**Calculated work function and density of states near the Fermi level for films with (110) faces**

We calculated the work function and density of states near the Fermi level of 9 films with (110) faces with PBE in CP2K 2026.2. The table gives the values. The geometries came from an earlier relaxation with PBEsol.

```
crystal         crystal structure    film  work function (eV)  DOS within 0.2 eV of the Fermi level (states/eV per atom)
InPb4Te5(110)              I4/mmm  12.8 Å               4.199                                                      0.155
TiTaNbC3(110)                I4mm   4.4 Å               3.500                                                      0.394
HfTi2N2O(110)                I4mm   6.5 Å               2.268                                                      0.470
ReMoTe2S2(110)               Imm2   5.0 Å               4.730                                                      0.479
Ga2Pt(110)           antifluorite   4.2 Å               4.471                                                      0.518
TiRu(110)               CsCl type  10.8 Å               4.495                                                      0.667
Hf2Pd(110)                 I4/mmm  11.5 Å               3.900                                                      0.767
Al2CoNi(110)               P4/mmm   4.0 Å               4.873                                                      0.835
ZnRu2Si(110)               P4/mmm   8.2 Å               4.781                                                      1.021
```

Crystals with a higher density of states near the Fermi level mostly had a larger work function as well. Against this tendency, Hf2Pd(110) had a higher density of states near the Fermi level than ReMoTe2S2(110) (0.767 states/eV per atom against 0.479 states/eV per atom) but a work function that was smaller (3.900 eV against 4.730 eV). Likewise, InPb4Te5(110) had a work function of 4.199 eV while HfTi2N2O(110) had one of 2.268 eV, which was smaller, even though HfTi2N2O(110) had the higher density of states near the Fermi level (0.470 states/eV per atom against 0.155 states/eV per atom). Splitting the table gave a mean work function of 3.421 eV for the 3 crystals that contain titanium and of 4.492 eV for the rest. Al2CoNi(110) gave the largest work function of all the crystals listed (4.873 eV), and HfTi2N2O(110) gave the smallest work function (2.268 eV). A nearly equal density of states near the Fermi level did not mean a similar work function: HfTi2N2O(110) (0.470 states/eV per atom) and ReMoTe2S2(110) (0.479 states/eV per atom) gave a work function of 2.268 eV and 4.730 eV, respectively.